### Product of resistivity and mean free path, Drude plasma energy, density of states near the Fermi level and Fermi velocity of crystals with the fcc structure

Take 12 crystals with the fcc structure. Their product of resistivity and mean free path, Drude plasma energy, density of states near the Fermi level and Fermi velocity were worked out with PBE in Elk 10.4.9, and that is what the table shows. The starting point is a set of structures relaxed with PBEsol, a different method from the one behind these results.

| crystal | resistivity × mean free path (×10⁻¹⁶ Ω m²) | Drude plasma energy (eV) | DOS within 0.2 eV of the Fermi level (states/eV per atom) | mean Fermi velocity (×10⁵ m/s) |
|---|---|---|---|---|
| Ag | 8.3 | 9.245 | 0.262 | 14.243 |
| Au | 8.4 | 8.908 | 0.281 | 13.499 |
| Cu | 6.5 | 9.088 | 0.298 | 10.913 |
| K | 21.9 | 4.220 | 0.756 | 8.099 |
| Ir | 3.7 | 10.741 | 0.902 | 7.971 |
| Li | 9.4 | 6.649 | 0.496 | 7.969 |
| Rh | 3.2 | 10.238 | 1.264 | 6.238 |
| Zr | 5.7 | 6.872 | 1.421 | 5.079 |
| Hf | 6.0 | 6.568 | 1.412 | 4.796 |
| La | 7.0 | 6.015 | 1.815 | 4.605 |
| Y | 10.2 | 4.396 | 1.477 | 3.692 |
| Ti | 5.3 | 5.998 | 1.641 | 3.596 |

If you sort by density of states near the Fermi level, the Fermi velocities tend to drop as you go, so a higher density of states near the Fermi level mostly goes with a lower Fermi velocity. The tendency does not hold for every pair. K has the higher density of states near the Fermi level (0.756 states/eV per atom against 0.496 states/eV per atom for Li), yet its Fermi velocity of 8.099 ×10⁵ m/s is higher than that of Li, at 7.969 ×10⁵ m/s. Ag comes out with the highest Fermi velocity in the table, 14.243 ×10⁵ m/s, while Ti has the lowest, 3.596 ×10⁵ m/s.